For 9 crystals of space group C2/m I ran PBEsol calculations in Quantum ESPRESSO. The table gives the resulting formation energy and minimum direct gap. I took the mean atomic mass from the formula, not from the calculations.

```
crystal     mean atomic mass (u)  formation energy (eV/atom)  minimum direct gap (eV)
Li7InO4                       19                     −1.4137                      1.2
Li4BrCl3                      27                     −1.8336                      5.5
Na3In2CoO6                    38                     −1.5549                      1.4
Na5Br2Cl3                     38                     −1.7748                      4.5
LaY5Ta2O14                    53                     −3.5000                      3.6
La4AlCuO8                     55                     −2.9883                      0.3
SiGe7                         67                      0.0096                      0.2
CdPb3Te4                     156                     −0.3343                      1.0
Pb5Te4S                      158                     −0.4077                      0.5
```

The minimum direct gap is largest for Li4BrCl3, with 5.5 eV, and smallest for SiGe7, with 0.2 eV. Crystals with a larger minimum direct gap mostly have a lower mean atomic mass. Compare Na5Br2Cl3 and Li7InO4. The minimum direct gap of Na5Br2Cl3 is larger (4.5 eV against 1.2 eV), but its mean atomic mass, 38 u, is higher than that of Li7InO4, 19 u.